## Calculated band gap, electron affinity and ionisation energy of films that contain germanium

This table contains 8 films that contain germanium. Their band gap, electron affinity and ionisation energy were computed in VASP with HSE03. Relaxation of the crystal structures was carried out earlier with PBEsol.

```
crystal           crystal structure             film  band gap (eV)  electron affinity (eV)  ionisation energy (eV)
GeSnTeSe(11-20)                 R3m            8.3 Å            0.9                    3.92                     4.8
GeO2(100)                    rutile            6.6 Å            3.8                    5.76                     9.5
Ge2SnSe2S(11-20)               P3m1            7.9 Å            1.1                    3.85                     5.0
Si3Ge2Sn(11-20)                P3m1  8.1 Å, H-capped            1.6                    3.25                     4.9
Si2Ge(11-20)                   P3m1  3.9 Å, H-capped            2.7                    2.71                     5.4
GeSnTe2(010)                     Cm            4.3 Å            0.8                    3.79                     4.6
Ge2SnTe3(010)                    Cm            4.2 Å            0.8                    3.75                     4.5
MgGeN2(100)                  Pna2_1            8.3 Å            2.3                    3.19                     5.5
```

Crystals with a higher ionisation energy tend to have a larger band gap as well. Against the trend, a higher ionisation energy is found for Ge2SnSe2S(11-20) than for Si3Ge2Sn(11-20) (5.0 eV and 4.9 eV), whereas the band gap of Ge2SnSe2S(11-20) is smaller: 1.1 eV, compared with 1.6 eV.